The table lists maximum shift of a host atom, outward shift of the neighbours and maximum gap near the Fermi level for 9 point defects in crystals that contain aluminium. All values were calculated at the r2SCAN+D4 level with the unnamed plane-wave code.

```
crystal     crystal structure                                                      defect  max. shift of a host atom (Å)  mean outward shift of neighbours (Å)  max. gap near the Fermi level (eV)
Al2SbP                    R3m   P-on-Al antisite (next to 3 P and 1 Sb), cell of 28 atoms                           0.15                                   0.1                                 0.7
AlGa3In2N6               P3m1                  In vacancy (site 1 of 2), cell of 35 atoms                           0.17                                   0.0                                 0.2
AlGa3O6                    R3                   O vacancy (site 1 of 2), cell of 39 atoms                           0.33                                  -0.1                                 3.4
Al2S3                    R-3c                                Al vacancy, cell of 39 atoms                           0.20                                   0.1                                 2.7
AlN               zinc blende                                 N vacancy, cell of 53 atoms                           0.00                                   0.0                                 2.9
Al2In2BiP3                 Pm  Bi-on-In antisite (next to 1 Bi and 3 P), cell of 32 atoms                           0.26                                   0.2                                 0.5
Cs3AlF6                 Fm-3m                                Al vacancy, cell of 39 atoms                           0.39                                   0.4                                 6.2
Al2GaAs2P                P3m1                          P-on-Ga antisite, cell of 24 atoms                           0.07                                   0.1                                 0.3
Al4PN3                  P-43m                           N-on-P antisite, cell of 64 atoms                           0.27                                  -0.3                                 0.4
```

We see no clear pattern between maximum gap near the Fermi level and outward shift of the neighbours in this set. Averaged over the 3 crystals that contain nitrogen, the outward shift of the neighbours is -0.1 Å. For the rest it is 0.1 Å. The largest outward shift of the neighbours in the table belongs to the Al vacancy in Cs3AlF6, at 0.4 Å. The smallest belongs to the N-on-P antisite in Al4PN3, at -0.3 Å.